## Elastic constant C11, maximum zone-centre phonon frequency without LO shift, elastic constant C44 and longitudinal speed of sound of crystals with the rock-salt structure that contain oxygen

This table holds calculated values of elastic constant C11, maximum zone-centre phonon frequency without LO shift, elastic constant C44 and longitudinal speed of sound for 6 crystals with the rock-salt structure that contain oxygen. The calculations used rigid-ion Morse and were run in LAMMPS.

| crystal | C11 (GPa) | max. phonon at Γ, no LO shift (cm⁻¹) | C44 (GPa) | longitudinal speed of sound (km/s) |
|---|---|---|---|---|
| MgO | 295.4 | 368.29 | 105.1 | 9.29 |
| BaO | 137.9 | 272.58 | 17.1 | 3.97 |
| SrO | 171.5 | 297.73 | 28.4 | 5.10 |
| NiO | 346.6 | 356.18 | 116.8 | 7.18 |
| CoO | 264.1 | 292.18 | 106.9 | 6.62 |
| CaO | 269.2 | 390.83 | 45.6 | 7.80 |

The longitudinal speed of sound and the maximum zone-centre phonon frequency without LO shift tend to move together. Where the longitudinal speed of sound is higher, the maximum zone-centre phonon frequency without LO shift is mostly higher too. MgO and CaO go against this tendency. MgO has the higher longitudinal speed of sound (9.29 km/s against 7.80 km/s), yet its maximum zone-centre phonon frequency without LO shift, 368.29 cm⁻¹, is lower than that of CaO, 390.83 cm⁻¹. Along MgO 368.29 cm⁻¹, CaO 390.83 cm⁻¹, SrO 297.73 cm⁻¹, BaO 272.58 cm⁻¹, where a single element moves down its group, the maximum zone-centre phonon frequency without LO shift shows no steady trend.